Calculated Young's modulus, Debye temperature, phonon-limited resistivity at 300 K and mean nearest-neighbour distance of crystals with the Heusler structure

For 16 crystals with the Heusler structure, the Young's modulus, Debye temperature, phonon-limited resistivity at 300 K and mean nearest-neighbour distance have been calculated with r2SCAN, using the unnamed code. The results are collected in the table below.

| crystal | Young's modulus (GPa) | elastic Debye temperature (K) | resistivity from phonons at 300 K (μΩ cm) | mean nearest-neighbour distance (Å) |
|---|---|---|---|---|
| ZrNbMo2 | 92.27 | 248.6 | 13 | 2.833 |
| Li2TiAl | 118.22 | 598.2 | 54 | 2.672 |
| Al2CoAg | 131.35 | 376.4 | 15 | 2.604 |
| TaNb2W | 153.30 | 266.5 | 11 | 2.825 |
| IrWGe2 | 165.32 | 276.4 | 31 | 2.665 |
| PtWGe2 | 187.01 | 297.3 | 15 | 2.695 |
| TiAlNi2 | 194.64 | 488.1 | 46 | 2.532 |
| Al2CoCu | 195.97 | 510.4 | 10 | 2.501 |
| TaNbMo2 | 213.42 | 342.1 | 5 | 2.786 |
| Al2NiRu | 258.68 | 538.7 | 7 | 2.531 |
| TiAlRu2 | 263.45 | 483.1 | 24 | 2.621 |
| AlGaCo2 | 276.53 | 549.0 | 5 | 2.453 |
| AlGaRu2 | 290.02 | 487.7 | 9 | 2.589 |
| TaWMo2 | 313.28 | 381.2 | 5 | 2.759 |
| Al2CoRu | 319.36 | 603.4 | 3 | 2.520 |
| Al2RhRu | 330.03 | 564.0 | 3 | 2.577 |

In general, the higher the Debye temperature, the smaller the mean nearest-neighbour distance, with some exceptions. Li2TiAl and TiAlNi2 form an exception: the higher Debye temperature belongs to Li2TiAl (598.2 K, compared with 488.1 K), whereas its mean nearest-neighbour distance (2.672 Å) is larger than that of TiAlNi2 (2.532 Å). The Debye temperature ranges from 248.6 K for ZrNbMo2 to 603.4 K for Al2CoRu.